Using VASP 6.6.1 at the r2SCAN level, we have calculated the Fermi velocities of 11 crystals of space group P4/mmm. The results are collected in the table below. Structural relaxation was carried out beforehand at the PBEsol level. Unlike the other columns, the mean atomic mass is determined by the formula and not by calculation.

\begin{tabular}{lrr}
\hline
crystal & mean atomic mass (u) & mean Fermi velocity (×10⁵ m/s) \\
\hline
CuAu & 130 & 11.621 \\
InCu & 89 & 11.517 \\
InSb & 118 & 10.486 \\
GaBiN2 & 77 & 8.435 \\
ZrTaC2 & 74 & 8.092 \\
Al2CuRh & 55 & 7.688 \\
TiNbCN & 42 & 7.517 \\
In2SbP & 96 & 7.355 \\
TaMoC2 & 75 & 7.251 \\
Al2NiRu & 53 & 5.574 \\
Ti2CoCu & 55 & 3.270 \\
\hline
\end{tabular}

A higher Fermi velocity is, for the most part, accompanied by a higher mean atomic mass. ZrTaC2 and In2SbP run counter to this tendency. The Fermi velocity of ZrTaC2 (8.092 ×10⁵ m/s) exceeds that of In2SbP (7.355 ×10⁵ m/s), whereas the mean atomic mass of ZrTaC2 (74 u) is lower than that of In2SbP (96 u). A further exception is found for Al2CuRh and TaMoC2: Al2CuRh has the higher Fermi velocity of the two (7.688 ×10⁵ m/s against 7.251 ×10⁵ m/s), yet its mean atomic mass (55 u) is lower than that of TaMoC2 (75 u). Values of the Fermi velocity range from 3.270 ×10⁵ m/s for Ti2CoCu to 11.621 ×10⁵ m/s for CuAu.